Here we look at 13 crystals that contain bismuth. For each one, the minimum direct gap and density were calculated with PBEsol, using Quantum ESPRESSO 7.5. A calculation like this says nothing about whether all of these crystals can be made. Some exist only on paper.

| crystal | structure | minimum direct gap (eV) | density (g/cm³) |
|---|---|---|---|
| LiMgBi | half-Heusler | 0.465 | 5.175 |
| RbK2BiCl6 | Fm-3m | 3.885 | 2.610 |
| BiCN2F | Cmcm | 1.505 | 7.029 |
| Sr2AlBiO6 | Fm-3m | 0.207 | 6.721 |
| LiHfTiBiO6 | F-43m | 1.350 | 7.274 |
| KLiBi2O6 | R3 | 0.329 | 6.774 |
| NaBiS2 | I4_1/amd | 0.906 | 5.352 |
| BiS2 | C2/m | 1.166 | 6.524 |
| Bi2O3 | Pccn | 2.205 | 8.856 |
| ScBiO3 | P4mm | 2.252 | 7.071 |
| Cs3BiSbBr9 | P3m1 | 2.102 | 4.595 |
| RbNaBi2F8 | P2/m | 4.515 | 5.617 |
| Bi4Te3Se3 | C2 | 0.494 | 7.904 |

The largest minimum direct gap in this table is that of RbNaBi2F8, 4.515 eV, while the smallest is that of Sr2AlBiO6, 0.207 eV. For these crystals, the minimum direct gap and the density do not appear to be related in any clear way. The mean minimum direct gap is 0.715 eV for the 3 crystals that contain lithium, and 1.924 eV for those that do not.